# Table of maximum atomic spin moment, volume per atom and degree of spin polarisation near the Fermi level for crystals that contain tin

The table below lists maximum atomic spin moment, volume per atom and degree of spin polarisation near the Fermi level for 11 crystals that contain tin. All values were calculated with PBEsol in the unnamed code. Keep in mind that these calculations say nothing about whether each crystal can actually be made. A few are known only on paper.

```
crystal                max. spin moment of an atom (μB)  volume per atom (Å³)  degree of spin polarisation (%)
MnNi2Sn (Heusler)                                  3.41                 13.24                            27.68
Sr2RuSnO6 (P4/mmm)                                 0.31                 12.63                            14.29
MnPtSn (half-Heusler)                              3.59                 19.09                            19.67
VMn2Sn (Heusler)                                   0.74                 13.10                            82.01
Mn5FeSn2 (Amm2)                                    1.61                 13.15                            19.94
Ti3Fe3Sn2 (P-6m2)                                  1.98                 15.39                             5.26
FeSn (P6/mmm)                                      1.78                 17.11                            22.42
Co2CuAg3Sn2 (P-4m2)                                1.00                 15.28                            32.21
TiSi2SnC2 (Imm2)                                   0.64                 14.73                             6.35
CoSnO3 (R-3)                                       2.54                 11.21                            99.20
La2FeSnS6 (Fm-3m)                                  1.46                 20.76                            81.32
```

The degree of spin polarisation near the Fermi level ranges from 5.26 % for Ti3Fe3Sn2 to 99.20 % for CoSnO3. There is no clear link between degree of spin polarisation near the Fermi level and volume per atom among these crystals. The degree of spin polarisation near the Fermi level hardly differs between VMn2Sn and La2FeSnS6 (82.01 % and 81.32 %). The volume per atom does: 13.10 Å³ for VMn2Sn, 20.76 Å³ for La2FeSnS6.